# Point defects in crystals that contain caesium: calculated defect formation energy and maximum shift of a host atom

The table lists the defect formation energy and maximum shift of a host atom of 17 point defects in crystals that contain caesium, calculated with PBE in VASP 6.6.1.

| crystal | crystal structure | defect | defect formation energy (eV) | max. shift of a host atom (Å) |
|---|---|---|---|---|
| CsLiSO4 | P6_3 | S vacancy, cell of 27 atoms | 13.496 | 0.447 |
| Cs2TiGe3O9 | P6_3/m | Ge vacancy, cell of 29 atoms | 10.183 | 0.744 |
| Cs3ScV2O8 | P-3m1 | O vacancy (4-fold site), cell of 27 atoms | 5.170 | 0.621 |
| CsP4F13 | I-4 | F vacancy (site 3 of 4), cell of 35 atoms | 4.600 | 0.356 |
| CsTeSeO6 | Imma | Cs vacancy, cell of 35 atoms | 4.461 | 0.102 |
| CsLiBr2 | P4/nmm | Li vacancy, cell of 31 atoms | 3.768 | 0.268 |
| CsOs2O6 | Fd-3m | Cs vacancy, cell of 35 atoms | 3.476 | 0.158 |
| Cs3As5O9 | P31m | O vacancy (2-fold site), cell of 33 atoms | 3.405 | 0.292 |
| CsMnI3 | P6_3/mmc | I vacancy, cell of 29 atoms | 2.326 | 0.409 |
| Cs2HgO2 | I4/mmm | O vacancy, −2% biaxial strain in the (001) plane, cell of 24 atoms | 2.052 | 0.168 |
| Cs2Ni3Se4 | Fmmm | Ni vacancy (site 2 of 2), cell of 35 atoms | 1.437 | 0.149 |
| CsSb2S4 | P-1 | S vacancy (site 4 of 4), cell of 27 atoms | 1.211 | 0.382 |
| CsCu2I3 | Cmcm | Cs interstitial, cell of 25 atoms | 0.495 | 1.333 |
| Cs2KScCl6 | Fm-3m | K-on-Cs antisite, cell of 30 atoms | 0.479 | 0.043 |
| CsClO4 | F-43m | O vacancy, cell of 23 atoms | 0.206 | 0.552 |
| CsHg2 | cubic Laves | Hg interstitial, cell of 25 atoms | -0.134 | 0.920 |
| Cs4PCl | Pmc2_1 | Cl-on-P antisite, cell of 24 atoms | -2.371 | 0.801 |

The maximum shift of a host atom ranges from 0.043 Å for the K-on-Cs antisite in Cs2KScCl6 to 1.333 Å for the Cs interstitial in CsCu2I3. Across the table, knowing the maximum shift of a host atom of a crystal says little about its defect formation energy. The energies listed are for neutral defects, where atoms are exchanged with the pure elements.